For 9 crystals that contain niobium, the Poisson's ratio, transverse speed of sound and bulk modulus were computed with PET-MAD-S 1.6 using UPET, and the results are collected in the following table.

| crystal | structure | Poisson's ratio | transverse speed of sound (km/s) | bulk modulus (GPa) |
|---|---|---|---|---|
| TiNbCN | C2/m | 0.26 | 4.81 | 266 |
| Ti2NbCN2 | Imm2 | 0.26 | 4.86 | 259 |
| Nb2Mo2CN3 | P3m1 | 0.22 | 4.64 | 262 |
| NbMo4 | Fmmm | 0.28 | 2.98 | 166 |
| Nb2VCN2 | C2 | 0.21 | 5.18 | 274 |
| TaNb5P6 | Imm2 | 0.26 | 3.71 | 170 |
| NbMoO4 | Pmn2_1 | 0.32 | 3.84 | 223 |
| NbV3Rh12 | Im-3m | 0.26 | 3.50 | 238 |
| TaNbP2 | P-6 | 0.34 | 2.56 | 139 |

When the crystals are compared in pairs, the one with the higher bulk modulus usually has the lower Poisson's ratio. A counterexample is TiNbCN, whose bulk modulus (266 GPa) is higher than that of Nb2Mo2CN3 (262 GPa) but whose Poisson's ratio (0.26) is higher than the value for Nb2Mo2CN3 (0.22). The 4 crystals that contain carbon have a mean Poisson's ratio of 0.24, against 0.29 for the rest.